The data set covers 7 crystals of space group F-43m. For each crystal it gives density, volume per atom and formation energy, calculated with r2SCAN using the unnamed code.

| crystal | density (g/cm³) | volume per atom (Å³) | formation energy (eV/atom) |
|---|---|---|---|
| CsRbZrCl6 | 3.111 | 30.98 | −2.3084 |
| Cu8Se3O | 5.156 | 20.43 | 0.0212 |
| BaSrHfSnO6 | 7.334 | 14.00 | −3.0610 |
| Ta4AlTe4Se4 | 7.927 | 25.41 | −0.7066 |
| TiCu4Pt | 10.877 | 12.65 | −0.3046 |
| TiCu4Ir | 10.996 | 12.44 | −0.1906 |
| GaFe2Pt | 11.808 | 13.24 | −0.3153 |

- The densities mostly run against the volumes per atom. A crystal with a larger volume per atom usually has a lower density.
- Compare Ta4AlTe4Se4 with Cu8Se3O. The volume per atom of Ta4AlTe4Se4, 25.41 Å³, is larger than the 20.43 Å³ of Cu8Se3O. The density of Ta4AlTe4Se4, 7.927 g/cm³, is higher than the 5.156 g/cm³ of Cu8Se3O. This goes against the tendency.
- Ta4AlTe4Se4 is denser than Cu8Se3O despite a larger volume per atom. The reason is atomic mass. The atoms of Ta4AlTe4Se4 weigh 121.31 u on average, and those of Cu8Se3O weigh 63.44 u.
- The volume per atom ranges from 12.44 Å³ for TiCu4Ir to 30.98 Å³ for CsRbZrCl6.